The surface energy, electron affinity and ionisation energy below are computed values. We got them with PBE in GPAW, for 12 films that contain antimony.

```
crystal           crystal structure    film  surface energy (J/m²)  electron affinity (eV)  ionisation energy (eV)
KMgSb(100)                   P4/nmm  19.4 Å                   0.42                    2.61                    3.65
Na4VSbAs4(010)                 I222  14.0 Å                   0.46                    3.67                    3.73
AgSbTe2(11-20)                 R-3m   8.7 Å                   0.25                    3.97                    4.26
Ga2BiSb(11-20)                  R3m  11.2 Å                   0.38                    4.14                    4.27
Ga5Sb2As3(100)                   C2  14.1 Å                   0.71                    3.71                    4.42
KSbS2(001)                     C2/c  11.9 Å                   0.13                    3.32                    4.79
Co2SbAsS2(001)                 P2_1  11.5 Å                   0.86                    4.56                    4.80
Al2SbAs(100)                  P-4m2  10.6 Å                   0.60                    4.39                    4.88
In2SbP(11-20)                  P3m1   8.9 Å                   0.30                    3.95                    4.95
Al2SbP(010)                      Cm   6.2 Å                   0.67                    5.03                    5.24
FeSbO4(110)                  I4_1md   7.1 Å                   0.75                    5.97                    6.10
Li2NbSbO6(11-20)                R-3  10.4 Å                   1.11                    5.10                    7.09
```

Put the surface energy next to the electron affinity. Mostly, when one goes up, so does the other. The trend isn't perfect. Compare KMgSb(100) with AgSbTe2(11-20). Surface energy: 0.42 J/m² and 0.25 J/m². Electron affinity: 2.61 eV and 3.97 eV. So KMgSb(100) has the higher surface energy, but its electron affinity is smaller. The surface energy runs from 0.13 J/m² for KSbS2(001) up to 1.11 J/m² for Li2NbSbO6(11-20).